## Ionisation energy and electron affinity of single layers

We calculated the ionisation energy and electron affinity of 14 single layers with PBE+D3, running the calculations in CP2K 2026.2. The table gathers the results.

| crystal | ionisation energy (eV) | electron affinity (eV) |
|---|---|---|
| Al3BN4 | 5.31 | 2.044 |
| MgZnCl4 | 8.01 | 3.484 |
| Al2SeS | 5.95 | 3.938 |
| CdI2 | 6.42 | 3.963 |
| CdBr2 | 7.39 | 4.091 |
| CdCl2 | 8.12 | 4.161 |
| GaP | 5.38 | 4.267 |
| GaInSe2 | 5.86 | 4.281 |
| BiSbTe2Se | 5.22 | 4.496 |
| Sb4Se5S | 5.87 | 4.885 |
| BiSbSe3 | 5.65 | 4.989 |
| InBiSe3 | 5.77 | 5.109 |
| SnSeS | 6.43 | 5.512 |
| GeSe2 | 6.10 | 6.000 |

- For electron affinity and ionisation energy, this table shows no clear relation.
- Of all the crystals listed, GeSe2 has the largest electron affinity and Al3BN4 the smallest electron affinity, with 6.000 eV and 2.044 eV.
- Averaged over the 8 crystals that contain selenium, the electron affinity is 4.901 eV, compared with 3.668 eV for the remaining crystals.